# Calculated values of work function and surface energy across films that contain titanium

The table below lists the calculated work function and surface energy of 12 films that contain titanium. All values were obtained with PBE in VASP.

| crystal | crystal structure | film | work function (eV) | surface energy (J/m²) |
|---|---|---|---|---|
| TiBeCo2(110) | Heusler | 5.9 Å | 4.48 | 2.5 |
| TiMoSi4(110) | F222 | 4.1 Å | 4.11 | 2.1 |
| HfTiNi2Sn2(110) | Pmn2_1 | 7.6 Å | 4.00 | 2.0 |
| Ti2SnC(11-20) | P6_3/mmc | 4.8 Å | 3.46 | 2.0 |
| TiVSi4(010) | Amm2 | 5.2 Å | 4.50 | 1.9 |
| Ti4InSbC2(11-20) | P-6m2 | 4.8 Å | 3.96 | 1.9 |
| HfTiCN(110) | P4/mmm | 6.8 Å | 3.09 | 1.3 |
| Ti4CN3(110) | P4/mmm | 10.7 Å | 3.15 | 1.3 |
| TiAl4(11-20) | R-3m | 4.4 Å | 3.96 | 1.2 |
| TiRuO4(100) | P-42_1m | 9.3 Å | 6.36 | 1.1 |
| TiNbGe2(010) | Cmmm | 9.5 Å | 3.75 | 1.0 |
| TiSnAs2Te2(100) | Imm2 | 5.5 Å | 4.67 | 0.3 |

Within this table, the surface energy and the work function show no clear relation to each other. The mean work function is 3.42 eV among the 4 crystals that contain carbon and 4.48 eV among the rest.